Computed formation energy, bulk modulus and shear modulus for a set of crystals that contain gallium

For 14 crystals that contain gallium, the formation energy, bulk modulus and shear modulus were calculated with SG4 in VASP 6.6.1, and the table gathers the results.

| crystal | structure | formation energy (eV/atom) | bulk modulus (GPa) | shear modulus (GPa) |
|---|---|---|---|---|
| Ga2TeSe2 | I4_1md | -0.46 | 22 | 16.13 |
| Ga2TeSeS | Cc | -0.49 | 25 | 18.08 |
| Ga2TeS2 | I4_1md | -0.53 | 26 | 19.77 |
| Ga2In5Sb7 | R3m | -0.01 | 45 | 20.58 |
| GaAgHg2Te4 | I-42m | -0.15 | 45 | 15.27 |
| GaHgSbTe | R3m | -0.09 | 46 | 20.58 |
| Zn2GaAgTe4 | I-42m | -0.27 | 50 | 20.02 |
| GaHgSbSe | R3m | -0.17 | 51 | 22.36 |
| Ga3CuP2Te2 | P-4m2 | -0.25 | 70 | 34.39 |
| Sc2ZnGa | P4/mmm | -0.54 | 85 | 48.84 |
| Ga3CuP2S2 | P-4m2 | -0.45 | 87 | 42.24 |
| Sc2GaAg | P4/mmm | -0.48 | 89 | 39.64 |
| Sc2GaCu | P4/mmm | -0.46 | 92 | 47.13 |
| Ga2In5N7 | R3m | -0.04 | 144 | 56.82 |

As a rule, though not without exceptions, the bulk modulus is higher where the shear modulus is higher. One pair that goes against it is Ga2TeSeS and GaAgHg2Te4. Although Ga2TeSeS has the higher shear modulus, 18.08 GPa compared with 15.27 GPa, its bulk modulus of 25 GPa is lower than the 45 GPa of GaAgHg2Te4.

Across the table, bulk moduli run from 22 GPa for Ga2TeSe2 to 144 GPa for Ga2In5N7. A mean bulk modulus of 41 GPa for the 7 crystals that contain tellurium stands against 85 GPa for all the others.